## Computed minimum optical phonon frequency and volume per atom of crystals that contain oxygen

Listed below are 12 crystals that contain oxygen together with their minimum optical phonon frequency and volume per atom. These quantities were computed with PBEsol, and the calculations were run in VASP.

| crystal | structure | min. optical phonon at Γ (cm⁻¹) | volume per atom (Å³) |
|---|---|---|---|
| HfTiO4 | Pmc2_1 | 30.60 | 18.3 |
| YIn2BiO6 | P-3m1 | 26.33 | 14.6 |
| BaCaZr2O6 | Fm-3m | -193.43 | 14.3 |
| ZrMoO5 | Pm | -240.17 | 13.5 |
| In2O3 | R3m | 90.59 | 13.5 |
| Mg2Zn3CdO6 | Cm | 59.82 | 12.5 |
| Sr2TaAlO6 | I4/m | -40.67 | 11.8 |
| NaY2FeO6 | R-3 | 151.79 | 11.6 |
| MgAg2C2O6 | R-3 | 67.88 | 10.9 |
| AsO2 | C2/c | 89.14 | 10.5 |
| YBO3 | cubic perovskite | -624.28 | 8.2 |
| AlHO2 | Pnnm | -266.96 | 6.9 |

Of all the entries, NaY2FeO6 shows the highest minimum optical phonon frequency (151.79 cm⁻¹), while YBO3 shows the lowest minimum optical phonon frequency (-624.28 cm⁻¹). In the present set, the volume per atom offers no clear indication of the minimum optical phonon frequency. Any negative number among the tabulated phonon frequencies corresponds to an imaginary mode. A structure with such a mode is not stable in the form shown. Calculations of this kind do not establish whether all of these crystals can be synthesized, and some of them exist only as theoretical structures.